# Table of minimum direct gaps for crystals of space group I-4m2

GPAW 26.7.0 was used with PW91 to calculate the minimum direct gaps of 12 crystals of space group I-4m2. The table gives the results. Relaxation of the structures was done first, with PBEsol. Unlike the other columns, the mean atomic mass is fixed by the formula. It was not calculated.

<table>
<tr><th>crystal</th><th>mean atomic mass (u)</th><th>minimum direct gap (eV)</th></tr>
<tr><td>Cd2HgSe2S</td><td>102.57</td><td>0.1</td></tr>
<tr><td>GeSnO4</td><td>42.56</td><td>1.9</td></tr>
<tr><td>Zn2HgSe2S</td><td>86.89</td><td>0.5</td></tr>
<tr><td>AlGa2As3</td><td>65.20</td><td>0.9</td></tr>
<tr><td>TaSi2BiO8</td><td>47.84</td><td>1.6</td></tr>
<tr><td>LaTaSi2O8</td><td>42.00</td><td>3.2</td></tr>
<tr><td>ZrTiO4</td><td>33.85</td><td>2.6</td></tr>
<tr><td>AlGa2P3</td><td>43.23</td><td>1.8</td></tr>
<tr><td>NbSi2BiO8</td><td>40.50</td><td>1.0</td></tr>
<tr><td>MgZn2Se3</td><td>65.33</td><td>1.7</td></tr>
<tr><td>AlGa2Sb3</td><td>88.62</td><td>0.4</td></tr>
<tr><td>ZrHfSi2O8</td><td>37.82</td><td>5.2</td></tr>
</table>

Crystals with a larger minimum direct gap mostly have a lower mean atomic mass. AlGa2P3 and NbSi2BiO8 break the tendency. With 1.8 eV, the minimum direct gap of AlGa2P3 is larger than the 1.0 eV of NbSi2BiO8. Its mean atomic mass, 43.23 u, is higher than the 40.50 u of NbSi2BiO8.

Averaged over the 6 crystals that contain oxygen, the minimum direct gap is 2.6 eV. Averaged over the others, it is 0.9 eV. The minimum direct gap ranges from 0.1 eV for Cd2HgSe2S to 5.2 eV for ZrHfSi2O8. Consider AlGa2P3 1.8 eV, AlGa2As3 0.9 eV, AlGa2Sb3 0.4 eV. Only one element changes, moving down a group. Each step lowers the minimum direct gap.